Crystals that contain arsenic: linear thermal expansion coefficient at 300 K, estimated Vickers hardness, transverse speed of sound and maximum zone-centre phonon frequency without LO shift

Below are the linear thermal expansion coefficient at 300 K, estimated Vickers hardness, transverse speed of sound and maximum zone-centre phonon frequency without LO shift of 7 crystals that contain arsenic. They were calculated with PBEsol. The program was VASP.

```json
[
  {"crystal": "Ga3Sb2As (I-4m2)", "linear thermal expansion at 300 K (×10⁻⁶/K)": 6.60, "estimated Vickers hardness (GPa)": 5, "transverse speed of sound (km/s)": 2.4, "max. phonon at Γ, no LO shift (cm⁻¹)": 237.5},
  {"crystal": "In4AsP3 (P-4m2)", "linear thermal expansion at 300 K (×10⁻⁶/K)": 4.66, "estimated Vickers hardness (GPa)": 5, "transverse speed of sound (km/s)": 2.5, "max. phonon at Γ, no LO shift (cm⁻¹)": 320.8},
  {"crystal": "Al4Sb3As (P3m1)", "linear thermal expansion at 300 K (×10⁻⁶/K)": 3.39, "estimated Vickers hardness (GPa)": 4, "transverse speed of sound (km/s)": 2.7, "max. phonon at Γ, no LO shift (cm⁻¹)": 351.0},
  {"crystal": "Ga4SbAs2P (P-42m)", "linear thermal expansion at 300 K (×10⁻⁶/K)": 5.60, "estimated Vickers hardness (GPa)": 6, "transverse speed of sound (km/s)": 2.8, "max. phonon at Γ, no LO shift (cm⁻¹)": 323.2},
  {"crystal": "Al3InAs4 (P-43m)", "linear thermal expansion at 300 K (×10⁻⁶/K)": 4.23, "estimated Vickers hardness (GPa)": 5, "transverse speed of sound (km/s)": 2.9, "max. phonon at Γ, no LO shift (cm⁻¹)": 360.0},
  {"crystal": "Al2BAs3 (P3m1)", "linear thermal expansion at 300 K (×10⁻⁶/K)": 4.49, "estimated Vickers hardness (GPa)": 7, "transverse speed of sound (km/s)": 3.4, "max. phonon at Γ, no LO shift (cm⁻¹)": 627.6},
  {"crystal": "Al2BAsP2 (I-4m2)", "linear thermal expansion at 300 K (×10⁻⁶/K)": 3.76, "estimated Vickers hardness (GPa)": 8, "transverse speed of sound (km/s)": 4.1, "max. phonon at Γ, no LO shift (cm⁻¹)": 628.6}
]
```

The maximum zone-centre phonon frequency without LO shift ranges from 237.5 cm⁻¹ for Ga3Sb2As to 628.6 cm⁻¹ for Al2BAsP2. As a rule, a higher maximum zone-centre phonon frequency without LO shift goes with a higher transverse speed of sound in this table. Al4Sb3As and Ga4SbAs2P form an exception. Al4Sb3As has the higher maximum zone-centre phonon frequency without LO shift of the two, with 351.0 cm⁻¹ against 323.2 cm⁻¹. Its transverse speed of sound, however, is lower, with 2.7 km/s against 2.8 km/s. Consider the 4 crystals that contain aluminium. Their maximum zone-centre phonon frequency without LO shift has a mean of 491.8 cm⁻¹. The other crystals have a mean maximum zone-centre phonon frequency without LO shift of 293.8 cm⁻¹.